This table gives net spin moment per atom and band gap for 8 crystals of three elements. None of these values are measured. They come from HSE06 calculations carried out in Quantum ESPRESSO. The crystal structures had been relaxed with r2SCAN before these calculations. Unlike the other columns, the mean atomic mass follows from the chemical formula and needs no calculation.

| crystal | structure | net moment per atom (μB) | mean atomic mass (u) | band gap (eV) |
|---|---|---|---|---|
| VZnF5 | C2/c | 0.286 | 30 | 3.27 |
| TiMnO3 | R3c | 0.000 | 30 | 3.13 |
| Mn3WO6 | R-3 | 1.500 | 44 | 2.48 |
| MnSO4 | Cmcm | 0.833 | 25 | 4.83 |
| Mn3MoO6 | R-3 | 1.500 | 36 | 1.21 |
| Mg3CoF8 | C2/m | 0.250 | 24 | 4.52 |
| LiMnO2 | Pmmn | 0.000 | 23 | 3.07 |
| MgVF5 | C2/c | 0.286 | 24 | 3.27 |

The net spin moment per atom and the mean atomic mass tend to go together in this table: a larger net spin moment per atom usually comes with a higher mean atomic mass. Compare MgVF5 with TiMnO3. Although MgVF5 has the larger net spin moment per atom (0.286 μB versus 0.000 μB), its mean atomic mass of 24 u is lower than the 30 u of TiMnO3.